### Calculated densities of crystals of two elements

The table below lists the densities of 19 crystals of two elements, as I calculated them with PBE in the unnamed code. The column with the mean atomic mass is taken from the formula, not from the calculations.

```json
[
  {"crystal": "LuF4", "structure": "R3m", "mean atomic mass (u)": 50.2, "density (g/cm³)": 5.4},
  {"crystal": "BaH4", "structure": "P6/mmm", "mean atomic mass (u)": 28.3, "density (g/cm³)": 3.2},
  {"crystal": "MnPt2", "structure": "CdI2 type", "mean atomic mass (u)": 148.4, "density (g/cm³)": 16.0},
  {"crystal": "MoSi3", "structure": "Im-3m", "mean atomic mass (u)": 45.1, "density (g/cm³)": 4.5},
  {"crystal": "AgI", "structure": "rock salt", "mean atomic mass (u)": 117.4, "density (g/cm³)": 6.7},
  {"crystal": "Rb2Sn", "structure": "P6/mmm", "mean atomic mass (u)": 96.5, "density (g/cm³)": 3.7},
  {"crystal": "Ta5W", "structure": "Cmmm", "mean atomic mass (u)": 181.4, "density (g/cm³)": 16.9},
  {"crystal": "YSe2", "structure": "fluorite", "mean atomic mass (u)": 82.3, "density (g/cm³)": 5.1},
  {"crystal": "ZrO5", "structure": "P6/mmm", "mean atomic mass (u)": 28.5, "density (g/cm³)": 4.6},
  {"crystal": "Pb3Se", "structure": "ReO3 type", "mean atomic mass (u)": 175.1, "density (g/cm³)": 5.9},
  {"crystal": "Sb2S", "structure": "Pn-3m", "mean atomic mass (u)": 91.9, "density (g/cm³)": 4.4},
  {"crystal": "B2N", "structure": "I4/mmm", "mean atomic mass (u)": 11.9, "density (g/cm³)": 2.4},
  {"crystal": "Sn2O", "structure": "Pn-3m", "mean atomic mass (u)": 84.5, "density (g/cm³)": 6.0},
  {"crystal": "PdGe", "structure": "rock salt", "mean atomic mass (u)": 89.5, "density (g/cm³)": 8.4},
  {"crystal": "BiH2", "structure": "P6/mmm", "mean atomic mass (u)": 70.3, "density (g/cm³)": 4.4},
  {"crystal": "CdP", "structure": "WC type", "mean atomic mass (u)": 71.7, "density (g/cm³)": 6.2},
  {"crystal": "GaAs3", "structure": "P4/mmm", "mean atomic mass (u)": 73.6, "density (g/cm³)": 6.2},
  {"crystal": "SiB6", "structure": "P6mm", "mean atomic mass (u)": 13.3, "density (g/cm³)": 2.2},
  {"crystal": "Si4Br3", "structure": "P-3m1", "mean atomic mass (u)": 50.3, "density (g/cm³)": 2.5}
]
```

- The mean atomic mass tends to grow with the density, with some exceptions.
- One deviation concerns LuF4 and Rb2Sn: with 5.4 g/cm³ against 3.7 g/cm³, LuF4 has the higher density, yet its mean atomic mass, 50.2 u, is lower than the 96.5 u of Rb2Sn.
- Rb2Sn is less dense than LuF4 even though its atoms are heavier. The reason is that they take up more room, with a volume per atom of 43.0 Å³ against 15.4 Å³.
- I find another exception in PdGe versus Pb3Se. The density is higher for PdGe, 8.4 g/cm³ against 5.9 g/cm³, but the mean atomic mass of PdGe (89.5 u) is lower than that of Pb3Se (175.1 u).
- The volume per atom explains the result. For Pb3Se it is 49.3 Å³, for PdGe only 17.7 Å³, and this outweighs the heavier atoms of Pb3Se, so Pb3Se is the less dense of the two.
- I split the table into the 3 crystals that contain silicon and the others. The mean density is 3.1 g/cm³ for the first group and 6.6 g/cm³ for the second.
- A similar density does not mean a similar mean atomic mass here: Pb3Se (5.9 g/cm³) and Sn2O (6.0 g/cm³) have a mean atomic mass of 175.1 u and 84.5 u.

With PBE, I expect the volumes to be slightly too large and the densities accordingly slightly too low.